For 14 crystals of three elements I calculated the band gaps with WC, using Quantum ESPRESSO. The results are in the table below. I used structures that had already been relaxed with PBEsol. The mean atomic mass needs no calculation and follows directly from each formula. WC usually underestimates band gaps relative to measurement.

| crystal | structure | mean atomic mass (u) | band gap (eV) |
|---|---|---|---|
| ZrHf3O8 | P-4m2 | 62.89 | 4.38 |
| HfTiO4 | C2/m | 48.39 | 3.28 |
| Sr2SnO4 | Cmce | 51.14 | 2.92 |
| Mg4CdO5 | I-4m2 | 28.96 | 1.77 |
| MgTiO3 | cubic perovskite | 24.03 | 1.72 |
| PbTiO3 | P4mm | 60.61 | 1.71 |
| RbBiS2 | R-3m | 89.64 | 1.29 |
| MgNi2O3 | P-3m1 | 31.61 | 0.34 |
| FeCo2Ni | Pmm2 | 58.10 | 0.00 |
| Zr2CN | R-3m | 52.12 | 0.00 |
| Ta3VN2 | P3m1 | 103.63 | 0.00 |
| CaMoO3 | I4/mcm | 36.80 | 0.00 |
| YScN2 | P4/mmm | 40.47 | 0.00 |
| KCu2Se2 | I4/mmm | 64.83 | 0.00 |

Mean atomic mass does not follow band gap in any obvious way in these data. Averaged over the 8 crystals that contain oxygen, the band gap is 2.02 eV, against 0.21 eV for the rest.